**Mean nearest-neighbour distance and density across crystals that contain molybdenum**

Calculated mean nearest-neighbour distance and density for 12 crystals that contain molybdenum. Method: PBE+D3(BJ). Code: VASP. Mean atomic mass is not a calculated result. It follows from the formula.

<table>
<tr><th>crystal</th><th>mean nearest-neighbour distance (Å)</th><th>density (g/cm³)</th><th>mean atomic mass (u)</th></tr>
<tr><td>WMoSe6 (Pmma)</td><td>2.35</td><td>4.88</td><td>94</td></tr>
<tr><td>TiMoTe4 (P2_1/m)</td><td>2.73</td><td>7.22</td><td>109</td></tr>
<tr><td>MoSnSe3S (P3m1)</td><td>2.60</td><td>6.24</td><td>81</td></tr>
<tr><td>MoBr3 (P6_3/mcm)</td><td>2.58</td><td>4.98</td><td>84</td></tr>
<tr><td>TiPdMoS6 (Cm)</td><td>2.38</td><td>4.67</td><td>49</td></tr>
<tr><td>MoSeS (C2/m)</td><td>2.44</td><td>6.17</td><td>69</td></tr>
<tr><td>Ti3MoS8 (P-6m2)</td><td>2.42</td><td>3.82</td><td>41</td></tr>
<tr><td>MoS2 (R-3m)</td><td>2.42</td><td>5.26</td><td>53</td></tr>
<tr><td>Ta2NbMoSe8 (P3m1)</td><td>2.58</td><td>7.81</td><td>99</td></tr>
<tr><td>WMoTe3Se (P3m1)</td><td>2.66</td><td>8.91</td><td>124</td></tr>
<tr><td>MoTe4Br (P-1)</td><td>2.77</td><td>6.55</td><td>114</td></tr>
<tr><td>MoN (I4/mmm)</td><td>2.08</td><td>7.98</td><td>55</td></tr>
</table>

Mean nearest-neighbour distance and mean atomic mass tend to rise together here. There are exceptions. MoSeS is an exception with respect to WMoSe6. Its mean nearest-neighbour distance is larger (2.44 Å against 2.35 Å), but its mean atomic mass is lower (69 u against 94 u). The mean nearest-neighbour distance of MoTe4Br is the largest here, 2.77 Å. That of MoN is the smallest, 2.08 Å.